The Debye temperature, lattice parameter c, Young's modulus and mean nearest-neighbour distance of 10 crystals of the NiAs type are listed below. They were computed with VASP 6.6.1, using PBE.

```json
[
  {"crystal": "NbP", "elastic Debye temperature (K)": 539.0, "c (Å)": 6.7200, "Young's modulus (GPa)": 272.3, "mean nearest-neighbour distance (Å)": 2.54},
  {"crystal": "TiAs", "elastic Debye temperature (K)": 424.0, "c (Å)": 6.1254, "Young's modulus (GPa)": 162.2, "mean nearest-neighbour distance (Å)": 2.61},
  {"crystal": "PtSi", "elastic Debye temperature (K)": 288.1, "c (Å)": 5.3287, "Young's modulus (GPa)": 147.6, "mean nearest-neighbour distance (Å)": 2.54},
  {"crystal": "FeSe", "elastic Debye temperature (K)": 301.2, "c (Å)": 5.0194, "Young's modulus (GPa)": 94.7, "mean nearest-neighbour distance (Å)": 2.53},
  {"crystal": "PtPb", "elastic Debye temperature (K)": 167.1, "c (Å)": 5.5464, "Young's modulus (GPa)": 79.0, "mean nearest-neighbour distance (Å)": 2.83},
  {"crystal": "GeTe", "elastic Debye temperature (K)": 238.7, "c (Å)": 7.2953, "Young's modulus (GPa)": 71.5, "mean nearest-neighbour distance (Å)": 3.03},
  {"crystal": "PbS", "elastic Debye temperature (K)": 209.1, "c (Å)": 7.3332, "Young's modulus (GPa)": 67.4, "mean nearest-neighbour distance (Å)": 3.01},
  {"crystal": "InTe", "elastic Debye temperature (K)": 188.6, "c (Å)": 7.6889, "Young's modulus (GPa)": 52.6, "mean nearest-neighbour distance (Å)": 3.16},
  {"crystal": "NaBr", "elastic Debye temperature (K)": 185.5, "c (Å)": 7.5350, "Young's modulus (GPa)": 22.7, "mean nearest-neighbour distance (Å)": 3.05},
  {"crystal": "CdTe", "elastic Debye temperature (K)": 115.9, "c (Å)": 7.1479, "Young's modulus (GPa)": 21.7, "mean nearest-neighbour distance (Å)": 3.08}
]
```

The table shows an inverse link. A higher Young's modulus mostly comes with a smaller mean nearest-neighbour distance. TiAs and FeSe go against this tendency. The Young's modulus of TiAs is higher, 162.2 GPa against 94.7 GPa. Yet its mean nearest-neighbour distance is larger, 2.61 Å against 2.53 Å. Of all crystals in the table, InTe has the largest mean nearest-neighbour distance, at 3.16 Å. The smallest mean nearest-neighbour distance belongs to FeSe, at 2.53 Å.